**The maximum atomic spin moment and density of states near the Fermi level of point defects in crystals that contain cobalt**

Below you will find 11 point defects in crystals that contain cobalt. Their maximum atomic spin moment and density of states near the Fermi level were calculated with LAK, and VASP was the program used. The structures used here were relaxed beforehand with a different method, PBE.

| crystal | crystal structure | defect | max. spin moment of an atom (μB) | DOS within 0.4 eV of the Fermi level (states/eV per atom) |
|---|---|---|---|---|
| TiNbCo4 | F-43m | W-doped, cell of 24 atoms | 1.736 | 1.01 |
| Co2Ni9Pt | P4/mmm | 11.1% Cu | 2.117 | 0.90 |
| TaNbCo4 | F-43m | Ta vacancy, cell of 23 atoms | 1.991 | 0.87 |
| Mn2CoSi | F-43m | Co vacancy, cell of 31 atoms | 3.489 | 0.73 |
| Co3Ir | P6_3/mmc | Zn-doped, cell of 24 atoms | 2.052 | 0.72 |
| Zr2FeCo3 | R-3m | 25% Na | 2.766 | 0.69 |
| Co | fcc | 6.25% Ru | 1.991 | 0.59 |
| FeCoMo4B4 | P4/m | 25% Ga | 2.751 | 0.50 |
| Al2CoNi | Imm2 | Co vacancy (site 1 of 3), cell of 23 atoms | 1.243 | 0.35 |
| Al4CoRhRu2 | P4/mmm | 25% Mo | 1.799 | 0.32 |
| FeCo | CsCl type | 25% Ru | 3.154 | 0.24 |

In this set of crystals, the density of states near the Fermi level does not tell us much about the maximum atomic spin moment. The two show no clear connection.